Here are mean nearest-neighbour distance and maximum zone-centre phonon frequency without LO shift for 14 crystals that contain tin. The calculations used PBEsol and were carried out in VASP 6.6.1.

| crystal | mean nearest-neighbour distance (Å) | max. phonon at Γ, no LO shift (cm⁻¹) |
|---|---|---|
| LaPdSn (half-Heusler) | 2.93 | 136.8 |
| Ag2SnBr4Cl2 (I4/mmm) | 2.70 | 336.7 |
| SnO2 (Cc) | 1.95 | 836.7 |
| ZnCdGeSnO6 (R3) | 1.98 | 633.6 |
| Cd3SnTeSe3 (P3m1) | 2.70 | 179.5 |
| Mg4TiSnO8 (P2/m) | 2.01 | 698.5 |
| Na2CdSnSe4 (C2/m) | 2.78 | 204.7 |
| RbKSn2O3 (R-3m) | 2.33 | 678.6 |
| In2AuSn2 (Fmm2) | 3.10 | 118.0 |
| HfTiSn2O6 (P4/mmm) | 2.13 | 767.5 |
| MnNiSn (P6_3/mmc) | 2.55 | 247.6 |
| PtSnSe4 (P2/m) | 2.57 | 211.9 |
| HfAu2Sn (Heusler) | 2.93 | 113.4 |
| Na2HgSn (F-43m) | 3.12 | 180.8 |

- The maximum zone-centre phonon frequency without LO shift ranges from 113.4 cm⁻¹ for HfAu2Sn to 836.7 cm⁻¹ for SnO2.
- The mean nearest-neighbour distances mostly run against the maximum zone-centre phonon frequencies without LO shift. A crystal with a higher maximum zone-centre phonon frequency without LO shift usually has a smaller mean nearest-neighbour distance.
- Na2HgSn and HfAu2Sn are one exception to this. The maximum zone-centre phonon frequency without LO shift of Na2HgSn is higher (180.8 cm⁻¹ against 113.4 cm⁻¹). Its mean nearest-neighbour distance is larger (3.12 Å against 2.93 Å).